The table below lists the density and density of states near the Fermi level of 13 crystals of space group R3m, all calculated with vdW-DF-C09 in SIESTA 5.4.2.

\begin{tabular}{lrr}
\hline
crystal & density (g/cm³) & DOS within 0.2 eV of the Fermi level (states/eV per atom) \\
\hline
MnSnS3 & 4.60 & 0.444 \\
Ge3N2 & 5.96 & 0.242 \\
AlSbAsP & 4.43 & 0.404 \\
HfTiC & 9.15 & 0.571 \\
GaBSbN & 5.84 & 0.119 \\
Ga2In2Sb3As & 5.44 & 0.075 \\
NiSnS3 & 5.04 & 0.482 \\
BSbN2 & 6.11 & 0.237 \\
InBSbN & 6.19 & 0.125 \\
Ge5Pb3 & 7.15 & 0.371 \\
AlBSbN & 4.89 & 0.136 \\
NbTeS & 6.23 & 1.095 \\
GaSbTe3 & 6.55 & 0.326 \\
\hline
\end{tabular}

The table spans density values from 4.43 g/cm³ for AlSbAsP up to 9.15 g/cm³ for HfTiC. Knowing the density of states near the Fermi level of a crystal in this set tells you little about its density. Consider the series AlBSbN 4.89 g/cm³, GaBSbN 5.84 g/cm³, InBSbN 6.19 g/cm³, where one element moves down its group. Each step raises the density.